This table gives calculated density and volume per atom for 11 crystals that contain sulfur. The method is PBE, and the calculations were done in the unnamed code. The mean atomic mass is given for reference. It is derived from the formula, not computed.

| crystal | structure | density (g/cm³) | mean atomic mass (u) | volume per atom (Å³) |
|---|---|---|---|---|
| TlRuS3 | cubic perovskite | 6.36 | 80 | 21.0 |
| MgCdSeS2 | Immm | 3.17 | 56 | 29.3 |
| Ga2PtS4 | P3m1 | 4.42 | 66 | 24.8 |
| BeRhS3 | P6/mmm | 3.55 | 42 | 19.5 |
| CdS | wurtzite | 4.61 | 72 | 26.0 |
| Zr3S2 | I4/mmm | 5.76 | 68 | 19.5 |
| PtS2 | P4_2/nnm | 6.11 | 86 | 23.5 |
| PtS2 | P4_2/mmc | 6.35 | 86 | 22.6 |
| HfS5 | Cmmm | 2.69 | 56 | 34.8 |
| Na2S | antifluorite | 1.83 | 26 | 23.6 |
| Ba2TaS4 | P6/mmm | 3.33 | 83 | 41.6 |

The density ranges from 1.83 g/cm³ for Na2S to 6.36 g/cm³ for TlRuS3. As a rule here, the density is higher in crystals whose mean atomic mass is higher. Compare Ba2TaS4 with Zr3S2. With 83 u against 68 u, Ba2TaS4 has the higher mean atomic mass. Its density, however, is lower, at 3.33 g/cm³ against 5.76 g/cm³. The lower density of Ba2TaS4 comes from the space its atoms occupy. They need 41.6 Å³ each, compared with 19.5 Å³ for Zr3S2, and this outweighs their greater mass. PtS2 (P4_2/nnm) and TlRuS3 form a further exception. For PtS2 (P4_2/nnm) the mean atomic mass is 86 u and for TlRuS3 it is 80 u, so PtS2 (P4_2/nnm) has the higher mean atomic mass. Even so, the density of PtS2 (P4_2/nnm), 6.11 g/cm³, is lower than that of TlRuS3, 6.36 g/cm³. On average, the atoms of PtS2 (P4_2/nnm) weigh more than those of TlRuS3. It is still the less dense of the two, since each of its atoms occupies 23.5 Å³, while those of TlRuS3 occupy 21.0 Å³. The mean density is 5.63 g/cm³ for the 3 crystals that contain platinum and 3.91 g/cm³ for all others.